# Crystals of three elements: net spin moment per atom and density of states near the Fermi level

The table below lists the net spin moment per atom and density of states near the Fermi level of 16 crystals of three elements, calculated with revPBE in FLEUR. The geometries were not optimized with the present method. They had been relaxed with PBEsol in advance. The column for mean atomic mass requires no calculation, since it is determined by the chemical formula.

| crystal | net moment per atom (μB) | DOS within 0.2 eV of the Fermi level (states/eV per atom) | mean atomic mass (u) |
|---|---|---|---|
| CrCdO2 (P2_1/m) | 0.885 | 0.3 | 49.1 |
| MnGaCo2 (Heusler) | 1.020 | 0.5 | 60.6 |
| LiNiO2 (R-3m) | 0.250 | 0.6 | 24.4 |
| TiNbO4 (R-3m) | 0.167 | 0.6 | 34.1 |
| TiTaO4 (R-3m) | 0.166 | 0.7 | 48.8 |
| SrMnPb2 (P4/nmm) | 0.000 | 0.7 | 139.2 |
| RuBiO3 (cubic perovskite) | 0.179 | 0.7 | 71.6 |
| Fe2Ni5Pt (P4/mmm) | 1.186 | 0.8 | 75.0 |
| Fe2CoNi (I-4m2) | 1.821 | 0.8 | 57.3 |
| CoNiCu (I4mm) | 0.731 | 0.8 | 60.4 |
| MnFeNi6 (Pmm2) | 1.170 | 1.0 | 57.9 |
| Co2NiRh (P3m1) | 1.151 | 1.1 | 69.9 |
| Co2AgPd (P2/m) | 0.946 | 1.1 | 83.0 |
| CoNiCu2 (I-4m2) | 0.532 | 1.2 | 61.2 |
| Ce2SbO2 (I4/mmm) | 0.202 | 1.7 | 86.8 |
| Ni6PdPt (Pmm2) | 0.592 | 1.8 | 81.7 |

The net spin moment per atom and the density of states near the Fermi level do not appear to be related in any systematic way for these crystals. Averaged over the 3 crystals that contain iron, the net spin moment per atom is 1.392 μB. The average for the other crystals is 0.525 μB.